The table below lists the Young's modulus, elastic constant C11, mean nearest-neighbour distance and elastic constant C12 of 6 crystals that contain germanium, calculated with r2SCAN+D3(BJ) in VASP 6.6.1.

| crystal | structure | Young's modulus (GPa) | C11 (GPa) | mean nearest-neighbour distance (Å) | C12 (GPa) |
|---|---|---|---|---|---|
| GeBiTe3 | P-31m | 32 | 59.8 | 2.670 | 19.57 |
| La2GeI2 | R-3m | 35 | 61.1 | 3.167 | 16.40 |
| La2GeBr2 | R-3m | 37 | 71.3 | 3.074 | 20.24 |
| La2GeCl2 | R-3m | 39 | 81.0 | 2.974 | 22.62 |
| Rb2GeF6 | P-3m1 | 46 | 65.3 | 2.065 | 25.35 |
| K2GeF6 | P-3m1 | 52 | 76.9 | 2.029 | 27.68 |

In most cases, the crystals with the larger mean nearest-neighbour distance showed the lower elastic constant C12. Against the tendency, La2GeBr2 shows a larger mean nearest-neighbour distance than GeBiTe3 (3.074 Å vs. 2.670 Å), while its elastic constant C12 is higher (20.24 GPa vs. 19.57 GPa).